### Table of work function and density of states near the Fermi level for films that contain silicon

For 6 films that contain silicon, the work function and density of states near the Fermi level were calculated with SCAN in GPAW and are given in the table. Prior to these calculations, the structures had been relaxed with PBE.

\begin{tabular}{lrrrr}
\hline
crystal & crystal structure & film & work function (eV) & DOS within 0.2 eV of the Fermi level (states/eV per atom) \\
\hline
NbSi2(0001) & – & 13 Å, Nb at the surface & 4.118 & 0.6 \\
RuSi(110) & CsCl type & 12.5 Å & 4.971 & 0.3 \\
WSiGe(110) & – & 9 Å, Ge at the surface & 4.478 & 0.6 \\
TiSi(010) & – & 8 Å, Ti at the surface & 3.603 & 0.7 \\
TiTaSi2(010) & – & 8 Å, Ta at the surface & 3.961 & 0.6 \\
RhSi(010) & P2\_1/c & 9.2 Å & 4.632 & 0.3 \\
\hline
\end{tabular}

The density of states near the Fermi level mostly decreases as the work function increases.